Electron affinity and ionisation energy of sheets that contain sulfur

Below are electron affinity and ionisation energy for 17 sheets that contain sulfur. These are calculated values, obtained with LDA in Quantum ESPRESSO 7.5. The crystal structures were relaxed beforehand with PBE+D3(BJ).

| crystal | form | electron affinity (eV) | ionisation energy (eV) |
|---|---|---|---|
| Sb2S3 | 2 layers | 4.478 | 5.577 |
| MgAl2S4 | 2 layers | 3.623 | 5.531 |
| GaS | 4 layers | 4.352 | 5.954 |
| Bi2Se2S | 2 layers | 5.417 | 5.859 |
| WS2 | 4 layers | 4.351 | 5.327 |
| ZrSnS4 | 2 layers | 6.659 | 6.700 |
| In4Te2SeS | 2 layers | 4.766 | 5.549 |
| HfSeS | 2 layers | 5.366 | 5.927 |
| Sb2S2IBr | 2 layers | 4.329 | 5.865 |
| WSeS | 2 layers | 3.748 | 4.741 |
| HfTiS4 | 2 layers | 5.973 | 6.185 |
| PtS2 | 5 layers | 5.219 | 5.449 |
| SnS2 | 4 layers | 5.573 | 6.789 |
| InS | turned 180°, S over a hollow | 5.130 | 6.268 |
| WMoS4 | 2 layers | 4.405 | 5.587 |
| HfS2 | 4 layers | 5.537 | 6.467 |
| PdPtS4 | 2 layers | 5.518 | 5.641 |

ZrSnS4 and MgAl2S4 mark the two ends of the electron affinity range. The value is 6.659 eV for ZrSnS4 and 3.623 eV for MgAl2S4. The electron affinity and the ionisation energy tend to increase together in this table. Compare PtS2 with Sb2S2IBr. The electron affinity is 5.219 eV for PtS2 and 4.329 eV for Sb2S2IBr. The ionisation energy is 5.449 eV for PtS2 and 5.865 eV for Sb2S2IBr, so PtS2 has the lower ionisation energy despite its larger electron affinity. PdPtS4 and GaS also break the trend. The electron affinity is larger for PdPtS4: 5.518 eV against 4.352 eV. The ionisation energy of PdPtS4 is nevertheless lower than that of GaS, at 5.641 eV against 5.954 eV. Of the crystals listed, 3 contain tungsten. Their mean electron affinity is 4.168 eV, against 5.139 eV for the others.